## Crystals of the Cu3Au type: lattice parameter a, density and Fermi velocity

Calculations with r2SCAN in VASP supplied the lattice parameter a, density and Fermi velocity shown for the 6 crystals of the Cu3Au type in this table.

```
crystal	a (Å)	density (g/cm³)	mean Fermi velocity (×10⁵ m/s)
Ta3Hg	4.1825	16.873	3.730
TaMo3	4.0487	11.730	3.384
V3Cu	3.7246	6.954	2.374
Au3Pb	4.3353	16.265	9.294
La3Sn	5.0470	6.916	3.413
YAu3	4.3265	13.938	7.741
```

The highest Fermi velocity in the set belongs to Au3Pb (9.294 ×10⁵ m/s), and the lowest belongs to V3Cu (2.374 ×10⁵ m/s). Sorting the table by lattice parameter a shows the Fermi velocity changing in the same direction in most cases, if not in all. Among the crystals that break the pattern are La3Sn and YAu3, where a larger lattice parameter a for La3Sn (5.0470 Å against 4.3265 Å) goes with a lower Fermi velocity (3.413 ×10⁵ m/s against 7.741 ×10⁵ m/s).